Calculated elastic constant C44, elastic constant C13 and density for crystals that contain tantalum

The table below lists the elastic constant C44, elastic constant C13 and density of 18 crystals that contain tantalum, all calculated with PBEsol in the unnamed code. Whether every crystal here can be made is beyond what these calculations show. Some exist only as computed structures.

| crystal | C44 (GPa) | C13 (GPa) | density (g/cm³) |
|---|---|---|---|
| Rb4TaGaF12 (P-3m1) | 1.6 | 6.87 | 4.282 |
| TaN (wurtzite) | 52.4 | 219.65 | 12.672 |
| LaTaGe2O8 (I-4m2) | 54.3 | 122.96 | 6.508 |
| Ta2CuW (P4/mmm) | 68.6 | 163.69 | 16.158 |
| KNaTa2O6 (P4/mmm) | 84.9 | 75.12 | 6.926 |
| TaAlRhRu (P4mm) | 112.5 | 198.38 | 11.914 |
| TaSiN2 (P3m1) | 122.8 | 170.32 | 9.061 |
| Zr2TiTaN4 (P4/mmm) | 132.3 | 131.63 | 8.915 |
| TaRe2 (CdI2 type) | 143.1 | 222.51 | 19.789 |
| TaBO4 (I4_1/amd) | 162.7 | 188.08 | 8.016 |
| TaMo2N3 (R32) | 164.4 | 227.10 | 11.310 |
| TaVC2 (P-3m1) | 172.3 | 208.48 | 10.239 |
| ScTaC2 (R-3m) | 189.9 | 133.07 | 9.074 |
| TaNb3N4 (P-6m2) | 216.2 | 184.98 | 10.255 |
| Ta2W3C5 (P-6m2) | 216.8 | 167.15 | 15.163 |
| TaW2CN2 (P-6m2) | 226.6 | 205.95 | 15.815 |
| TaNb2N3 (R32) | 240.9 | 151.89 | 10.625 |
| Ta2VC3 (P-3m1) | 253.0 | 215.71 | 12.119 |

There is a general trend in the table for the density to be higher where the elastic constant C13 is higher. One exception is TaVC2. Its elastic constant C13 is higher than that of Ta2CuW (208.48 GPa against 163.69 GPa), yet its density is lower (10.239 g/cm³ against 16.158 g/cm³). The highest density in this set belongs to TaRe2 (19.789 g/cm³). The lowest belongs to Rb4TaGaF12 (4.282 g/cm³). Although TaN and TaRe2 match closely in elastic constant C13, at 219.65 GPa and 222.51 GPa, they differ clearly in density, at 12.672 g/cm³ and 19.789 g/cm³. Of the crystals in the table, 3 contain tungsten. Their mean density is 15.712 g/cm³, while the rest average 10.114 g/cm³.